The table lists the maximum shift of a host atom, defect formation energy and outward shift of the neighbours of 11 point defects in crystals that contain titanium, all calculated with PBE in VASP 6.6.1.

```
crystal	crystal structure	defect	max. shift of a host atom (Å)	defect formation energy (eV)	mean outward shift of neighbours (Å)
La2TiZnO6	R-3	Zn-on-La antisite, cell of 30 atoms	0.3	7.67	-0.317
Ti2TaNbC4	P2/m	Ti vacancy (site 2 of 2), cell of 31 atoms	0.1	6.34	0.054
MgTi2O5	Cmcm	O vacancy (next to 2 Mg and 2 Ti), cell of 47 atoms	0.3	5.60	0.255
Ti2CN	Pmm2	C-on-N antisite, cell of 32 atoms	0.0	2.32	0.006
TiAl10Mo	P312	Al vacancy (site 3 of 5), cell of 35 atoms	0.1	2.05	-0.016
Ti3TlN	Pm-3m	Tl vacancy, cell of 34 atoms	0.0	2.03	-0.010
Ti2InC	P6_3/mmc	Ti-on-In antisite, cell of 32 atoms	0.0	1.28	-0.010
Ti3Pt	Pm-3n	Pt-on-Ti antisite, cell of 32 atoms	0.0	1.23	-0.002
Ti4TaNbRu6	I4mm	Ta-on-Ti antisite (site 3 of 4), cell of 24 atoms	0.0	0.95	0.015
TiTaRu2	P4/mmm	Ta-on-Ru antisite, cell of 32 atoms	0.0	0.34	0.018
TiAlNi6	P4/mmm	Ti-on-Al antisite, cell of 32 atoms	0.0	-0.09	0.006
```

The maximum shift of a host atom and the defect formation energy broadly go together: crystals whose maximum shift of a host atom is larger mostly have a higher defect formation energy. An exception is the O vacancy in MgTi2O5: its maximum shift of a host atom is larger than that of the Ti vacancy in Ti2TaNbC4 (0.3 Å against 0.1 Å), yet its defect formation energy is lower (5.60 eV against 6.34 eV). The Zn-on-La antisite in La2TiZnO6 shows the highest defect formation energy in the table (7.67 eV), the Ti-on-Al antisite in TiAlNi6 the lowest (-0.09 eV).

The defects considered carry no charge. Their energies are stated for atoms exchanged with the pure elements.